**Crystals that contain sulfur: minimum direct gaps**

The table lists the minimum direct gaps of 13 crystals that contain sulfur, calculated with LDA (VWN) in FLEUR. Structures: relaxed with PBE+D3(BJ) before these calculations. The column of mean atomic mass comes from the chemical formula alone.

```
crystal             mean atomic mass (u)  minimum direct gap (eV)
SiS2 (Ibam)                           31                     2.79
Mo4SeS7 (Pm)                          57                     1.28
SnS2 (I-42d)                          61                     1.39
ZnSnS2 (Cm)                           62                     1.26
Zr2PtSnS8 (C2/m)                      63                     0.78
CdSnS3 (R-3)                          65                     0.51
Ga4Se3S (R3m)                         68                     0.71
SrBiS2F (P4/nmm)                      76                     0.77
HfS2 (Pa-3)                           81                     0.49
Hg3Bi2S2Cl8 (C2/m)                    91                     2.82
W4Se5S3 (Pm)                         102                     1.12
W2Se3S (Cm)                          106                     1.30
W2Se3S (P2/m)                        106                     1.10
```

- Of all entries, Hg3Bi2S2Cl8 shows the largest minimum direct gap (2.82 eV) and HfS2 the smallest minimum direct gap (0.49 eV).
- The minimum direct gap and the mean atomic mass show no consistent connection here.
- Mo4SeS7 (1.28 eV) and W2Se3S (Cm) (1.30 eV) match in minimum direct gap. Their mean atomic mass differs: 57 u for Mo4SeS7, 106 u for W2Se3S (Cm).